### Calculated distance to the site's neighbours and change in volume per atom for phosphorus-doped crystals that contain selenium

The table lists the distance to the site's neighbours and change in volume per atom of 8 phosphorus-doped crystals that contain selenium. We calculate all values with r2SCAN in VASP 6.6.1.

| crystal | crystal structure | defect | mean distance to neighbours (Å) | change in volume (%) |
|---|---|---|---|---|
| ZnCdSe2 | P3m1 | P-doped, cell of 36 atoms | 2.4411 | -0.8 |
| Zn3HgSe2S2 | Pmm2 | P-doped, cell of 32 atoms | 2.3116 | 0.0 |
| Zn6SeS5 | P3m1 | P-doped, cell of 48 atoms | 2.3184 | 0.0 |
| BaCu2Se2 | I4/mmm | P-doped, cell of 25 atoms | 2.2977 | -0.5 |
| PbSe | rock salt | P-doped, cell of 32 atoms | 2.9568 | -1.3 |
| Sn3Te2Se | P-3m1 | P-doped, cell of 24 atoms | 2.8873 | -2.0 |
| InAgSe2 | P3m1 | P-doped, cell of 36 atoms | 2.3924 | -0.9 |
| Zn4CdSe5 | R3m | P-doped, cell of 30 atoms | 2.4340 | -1.0 |

Taking the 4 crystals that contain zinc as one group, we obtain a mean change in volume per atom of -0.5 %. The other crystals give -1.2 %. The distance to the site's neighbours and the change in volume per atom mostly move in opposite directions: a larger distance to the site's neighbours usually comes with a smaller change in volume per atom. P-doped Zn6SeS5 does not follow this trend. Its distance to the site's neighbours is larger than that of P-doped BaCu2Se2 (2.3184 Å against 2.2977 Å), but its change in volume per atom is larger (0.0 % against -0.5 %).